## Table of outward shift of the neighbours and maximum shift of a host atom for silicon vacancies

Calculations with PBEsol in the unnamed code gave the outward shift of the neighbours and maximum shift of a host atom shown here for 8 silicon vacancies.

| crystal | crystal structure | defect | mean outward shift of neighbours (Å) | max. shift of a host atom (Å) |
|---|---|---|---|---|
| UOs2Si2 | I4/mmm | Si vacancy, cell of 29 atoms | -0.3 | 0.50 |
| BaPtSi3 | I4mm | Si vacancy (5-fold site), cell of 24 atoms | 0.3 | 0.34 |
| Si3Ge3N8 | Cc | Si vacancy (site 1 of 3), cell of 27 atoms | 0.2 | 0.26 |
| ThLaPt4Si4 | Cmmm | Si vacancy (site 2 of 2), cell of 29 atoms | 0.0 | 0.21 |
| Ti3PtSi4 | Pm | Si vacancy (site 3 of 4), cell of 31 atoms | -0.1 | 0.19 |
| ThOsSi3 | I4mm | Si vacancy (5-fold site), cell of 24 atoms | 0.1 | 0.18 |
| TiSi2 | Cmcm | Si vacancy (8-fold site), cell of 29 atoms | 0.0 | 0.12 |
| Ti3NbSi3Ge | Pm | Si vacancy (site 2 of 3), cell of 31 atoms | 0.0 | 0.11 |

The maximum shift of a host atom is largest for the Si vacancy in UOs2Si2 (0.50 Å) and smallest for the Si vacancy in Ti3NbSi3Ge (0.11 Å). Sorting the entries by outward shift of the neighbours does not bring the maximum shift of a host atom into any clear order. Among the 3 crystals that contain titanium, the maximum shift of a host atom averages 0.14 Å. The other crystals average 0.30 Å.